## Computed density of states near the Fermi level and work function for a set of films that contain zirconium

Here we look at 10 films that contain zirconium. For each of them the table gives the density of states near the Fermi level and work function, calculated with r2SCAN+SOC in the unnamed plane-wave code. These calculations start from structures that had been relaxed with r2SCAN, not with the method used for the values themselves.

```
crystal	crystal structure	film	DOS within 0.2 eV of the Fermi level (states/eV per atom)	work function (eV)
ZrAg5(110)	P4/mmm	6.2 Å	0.5	4.092
ZrHfSn(10-10)	P-62m	6.7 Å	1.3	3.935
Zr2Rh(101)	I4/mcm	6.3 Å	1.2	3.810
Zr2TaGe2(100)	P4/mbm	10.4 Å	0.7	3.792
Zr6GeBi2(10-10)	P-62m	19.8 Å	0.6	3.717
Zr6ZnSb2(10-10)	P-62m	19.8 Å	0.8	3.662
Zr2Sb(100)	I4/mmm	10.2 Å	1.0	3.560
Zr3Ti3SiGe2(10-10)	P-62m	12.1 Å	0.8	3.522
ZrS(10-10)	NiAs type	8.7 Å	0.8	3.390
ZrHfTiN3(010)	Imm2	6.7 Å	0.4	2.305
```

The work function and the density of states near the Fermi level seem to vary independently of each other in this table. The work function of ZrAg5(110), 4.092 eV, is the largest in the table, while that of ZrHfTiN3(010), 2.305 eV, is the smallest.